Computed lattice parameters a of crystals with the rock-salt structure that contain sulfur

Calculations with PBE+D4 in VASP 6.6.1 gave lattice parameters a for 6 crystals with the rock-salt structure that contain sulfur. The table collects the results. The mean atomic mass is taken from the formula, not from the calculations.

| crystal | mean atomic mass (u) | a (Å) |
|---|---|---|
| PbS | 120 | 5.938 |
| TmS | 100 | 5.505 |
| EuS | 92 | 5.763 |
| CdS | 72 | 5.434 |
| MnS | 43 | 4.955 |
| MgS | 28 | 5.165 |

At 5.938 Å, PbS has the largest lattice parameter a in the table. At the other end stands MnS, with 4.955 Å. A higher mean atomic mass mostly goes with a larger lattice parameter a. This is a tendency, not a strict rule. One exception is TmS. Its mean atomic mass of 100 u exceeds the 92 u of EuS. Its lattice parameter a, 5.505 Å, is nevertheless smaller than the 5.763 Å of EuS.